**Crystals of space group P31m that contain silicon and their calculated lattice parameter c and band gap**

What you see in the table are the lattice parameter c and band gap of 8 crystals of space group P31m that contain silicon, calculated with PBE using the unnamed code. The mean atomic mass is not a calculated result. It follows directly from the formula.

```
crystal,mean atomic mass (u),c (Å),band gap (eV)
SiGe6Sn5,88.12,7.075,0.00
SiGe2Pb3C6,72.25,5.773,0.34
Si2GePb3C6,68.54,5.740,0.52
Zr5Mn5Si6,56.21,5.320,0.00
Mg2ZnSi3N6,23.52,5.306,1.21
MgZn2Si3N6,26.95,5.293,0.93
Nb5Mn5Si6,56.73,5.063,0.00
V5Mn5Si6,43.62,4.757,0.00
```

The lattice parameter c spans from 4.757 Å for V5Mn5Si6 up to 7.075 Å for SiGe6Sn5. The lattice parameter c and the mean atomic mass mostly go up together here. Where the lattice parameter c is larger, the mean atomic mass is usually higher too. Mg2ZnSi3N6 and Nb5Mn5Si6 go against the trend. Mg2ZnSi3N6 has the larger lattice parameter c of the two (5.306 Å versus 5.063 Å), but its mean atomic mass of 23.52 u is lower than the 56.73 u we get for Nb5Mn5Si6. A quick split helps here: the 3 crystals that contain germanium come to 6.196 Å in mean lattice parameter c, the others to 5.148 Å.